### Crystals that contain boron compared by minimum direct gap, density and mean nearest-neighbour distance

Listed below are minimum direct gap, density and mean nearest-neighbour distance of 10 crystals that contain boron. Every value was calculated with optB88-vdW using CP2K 2026.2.

| crystal | structure | minimum direct gap (eV) | density (g/cm³) | mean nearest-neighbour distance (Å) |
|---|---|---|---|---|
| AlBAs2 | P-4m2 | 0.8 | 4.17 | 2.2474 |
| AlB7Sb8 | Pmm2 | 0.3 | 4.46 | 2.2106 |
| AlBP2 | P-4m2 | 1.0 | 2.57 | 2.1324 |
| AlB7As8 | Pmm2 | 0.6 | 3.67 | 1.9963 |
| AlB7P8 | Pmm2 | 0.7 | 2.11 | 1.8915 |
| BP | Fmm2 | 0.9 | 2.08 | 1.8537 |
| AlBN2 | P-4m2 | 3.3 | 3.35 | 1.7033 |
| AlB3As2N2 | Pmm2 | 1.1 | 3.48 | 1.6358 |
| BN | P6_3/mmc | 3.7 | 2.28 | 1.4514 |
| BN | P-6m2 | 4.5 | 2.30 | 1.4502 |

The minimum direct gap and the mean nearest-neighbour distance tend to move in opposite directions: a crystal whose minimum direct gap is larger usually has a smaller mean nearest-neighbour distance. Against the trend, the mean nearest-neighbour distance of AlBAs2 (2.2474 Å) is larger than that of AlB7As8 (1.9963 Å), even though the minimum direct gap of AlBAs2 is larger, 0.8 eV against 0.6 eV. In AlBP2 versus AlB7P8 the tendency breaks down too. Although AlBP2 has the larger minimum direct gap, at 1.0 eV against 0.7 eV, the mean nearest-neighbour distance of AlBP2 (2.1324 Å) is larger than that of AlB7P8 (1.8915 Å). At the top of the range, BN (P-6m2) reaches a minimum direct gap of 4.5 eV. At the bottom stands AlB7Sb8 with 0.3 eV. The 4 crystals that contain nitrogen have a mean minimum direct gap of 3.1 eV, the others one of 0.7 eV.